Results: substitution energy and density of states near the Fermi level for point defects in crystals that contain germanium

Below are the substitution energy and density of states near the Fermi level for 6 point defects in crystals that contain germanium. All values are my own calculations, done with r2SCAN in GPAW.

| crystal | crystal structure | defect | substitution energy (eV) | DOS within 0.4 eV of the Fermi level (states/eV per atom) |
|---|---|---|---|---|
| Si2GeC | P3m1 | Ga-doped, cell of 36 atoms | -1.441 | 0.1 |
| Si4GeC3 | Pmm2 | Al-doped, cell of 32 atoms | -1.427 | 0.1 |
| Si2GeSnC2 | P3m1 | N-doped, cell of 24 atoms | -1.060 | 0.1 |
| Ge4SnC | P3m1 | Ga-doped, cell of 24 atoms | -0.776 | 0.1 |
| Ge | R-3 | As-doped, cell of 32 atoms | 0.256 | 0.2 |
| GeSn | P3m1 | Sb-doped, cell of 24 atoms | 0.287 | 0.2 |

On the whole, the density of states near the Fermi level is higher where the substitution energy is higher. The 3 crystals that contain silicon have a mean substitution energy of -1.309 eV, the others one of -0.078 eV. Neutral defects only. The pure elements are the reservoir for the atoms exchanged.